### Calculated values of change in volume per atom, density of states near the Fermi level and distance to the site's neighbours for palladium-doped crystals

The change in volume per atom, density of states near the Fermi level and distance to the site's neighbours of 14 palladium-doped crystals are listed in the table below. All values were calculated with r2SCAN in VASP.

```
crystal     crystal structure                      defect  change in volume (%)  DOS within 0.4 eV of the Fermi level (states/eV per atom)  mean distance to neighbours (Å)
YNiC2                    Amm2  Pd-doped, cell of 32 atoms                 1.746                                                      0.287                           2.0763
Li2GaRh                 F-43m  Pd-doped, cell of 32 atoms                 0.704                                                      0.326                           2.6103
Cu3SbS4                 I-42m  Pd-doped, cell of 32 atoms                 0.919                                                      0.329                           2.3629
AlNi                CsCl type  Pd-doped, cell of 32 atoms                 0.674                                                      0.443                           2.5772
Al2CoRu                  R-3m  Pd-doped, cell of 32 atoms                 1.201                                                      0.417                           2.7222
PtIr7                    Cmmm  Pd-doped, cell of 32 atoms                −0.125                                                      0.993                           2.7366
Ag3Pt              Cu3Au type  Pd-doped, cell of 32 atoms                −0.018                                                      0.290                           2.8667
Cu3Au              Cu3Au type  Pd-doped, cell of 32 atoms                −0.765                                                      0.264                           2.6172
Al5Ag                    C2/m  Pd-doped, cell of 36 atoms                −0.868                                                      0.319                           2.8001
Ir                        fcc  Pd-doped, cell of 27 atoms                 0.138                                                      0.903                           2.7463
MgAu                CsCl type  Pd-doped, cell of 32 atoms                −0.690                                                      0.259                           2.8022
AlRu                CsCl type  Pd-doped, cell of 32 atoms                 0.654                                                      0.763                           2.5994
CoNiSi2Ge2                R3m  Pd-doped, cell of 24 atoms                 3.214                                                      0.252                           2.4903
Al2Pt            antifluorite  Pd-doped, cell of 24 atoms                 0.013                                                      0.373                           2.5650
```

The distance to the site's neighbours is largest for Pd-doped Ag3Pt (2.8667 Å) and smallest for Pd-doped YNiC2 (2.0763 Å). Crystals with a larger change in volume per atom tend to have a smaller distance to the site's neighbours. One deviation is seen for Pd-doped Al2CoRu compared with Pd-doped Al2Pt: the change in volume per atom is larger for Pd-doped Al2CoRu (1.201 %) than for Pd-doped Al2Pt (0.013 %), whereas the distance to the site's neighbours of Pd-doped Al2CoRu (2.7222 Å) is larger than that of Pd-doped Al2Pt (2.5650 Å). When the table is divided into the 3 crystals that contain nickel and the others, mean distances to the site's neighbours of 2.3813 Å and 2.6754 Å are found, respectively.